Point defects in crystals that contain zinc, calculated maximum gap near the Fermi level, defect formation energy and maximum shift of a host atom

This table contains 9 point defects in crystals that contain zinc and their maximum gap near the Fermi level, defect formation energy and maximum shift of a host atom, each calculated with PBEsol in VASP 6.6.1.

| crystal | crystal structure | defect | max. gap near the Fermi level (eV) | defect formation energy (eV) | max. shift of a host atom (Å) |
|---|---|---|---|---|---|
| MgZn2O3 | P3m1 | O vacancy (site 6 of 6), cell of 35 atoms | 1.5 | 3.88 | 0.3 |
| Mg2Zn3O5 | R3m | O vacancy (site 2 of 5), cell of 29 atoms | 1.5 | 3.85 | 0.3 |
| Zn3TeSeS | P3m1 | Zn-on-Te antisite, cell of 24 atoms | 0.6 | 3.01 | 0.1 |
| MgZnO2 | P3m1 | H interstitial, −1.5% biaxial strain in the (0001) plane, cell of 37 atoms | 1.6 | 1.64 | 0.4 |
| ZnS | R3m | S vacancy (site 4 of 7), cell of 41 atoms | 2.0 | 2.05 | 0.6 |
| MgZnTe2 | P3m1 | Te-on-Zn antisite, cell of 36 atoms | 0.8 | 2.28 | 0.4 |
| ZnCdSe2 | P-4m2 | Se vacancy, cell of 31 atoms | 1.3 | 2.67 | 0.7 |
| MgZn3O4 | Pm-3m | Mg-on-Zn antisite, cell of 32 atoms | 1.2 | −2.90 | 0.0 |
| Zn3Hg2SeS4 | R3m | S vacancy (site 2 of 4), cell of 29 atoms | 1.0 | 1.31 | 0.6 |

At 3.88 eV, the defect formation energy of the O vacancy in MgZn2O3 is the highest in the set. That of the Mg-on-Zn antisite in MgZn3O4, −2.90 eV, is the lowest. Within this set, the defect formation energy does not follow the maximum shift of a host atom in any clear way.

The defects considered are neutral. Their energies are given relative to the pure elements as the source and sink of atoms.